The values in the following table are density of states near the Fermi level, outward shift of the neighbours and maximum shift of a host atom for 8 point defects in crystals that contain calcium, all computed with r2SCAN in the unnamed code.

```
crystal,crystal structure,defect,DOS within 0.4 eV of the Fermi level (states/eV per atom),mean outward shift of neighbours (Å),max. shift of a host atom (Å)
Ca3La3Pb2,R-3m,"La vacancy, cell of 31 atoms",0.756,-0.166,0.39
CaLaSn,P6_3/mmc,"Sn-on-Ca antisite, cell of 36 atoms",0.611,-0.133,0.37
CaMg2,P6_3/mmc,"Ca vacancy, cell of 35 atoms",0.610,0.009,0.13
CaTl,CsCl type,"Tl vacancy, cell of 31 atoms",0.484,-0.037,0.04
Ba2CaNb4PbO12,I4/mmm,"Pb-on-Ba antisite, cell of 40 atoms",0.297,0.004,0.24
CaSi2,R-3m,"Si vacancy (site 2 of 2), cell of 23 atoms",0.228,0.067,0.14
CaRuPb2O6,R-3,"Ca-on-Pb antisite, cell of 30 atoms",0.198,-0.043,0.12
CaCuO2,P4/mmm,"Ca-on-Cu antisite, cell of 32 atoms",0.153,0.106,0.18
```

Broadly, a higher density of states near the Fermi level comes with a smaller outward shift of the neighbours in this table, although the pattern is not strict. Compare the Ca vacancy in CaMg2 and the Ca-on-Pb antisite in CaRuPb2O6: density of states near the Fermi level 0.610 states/eV per atom and 0.198 states/eV per atom, outward shift of the neighbours 0.009 Å and -0.043 Å. Here the crystal with the higher density of states near the Fermi level has the larger outward shift of the neighbours, against the trend. The outward shift of the neighbours is largest for the Ca-on-Cu antisite in CaCuO2, with 0.106 Å, and smallest for the La vacancy in Ca3La3Pb2, with -0.166 Å.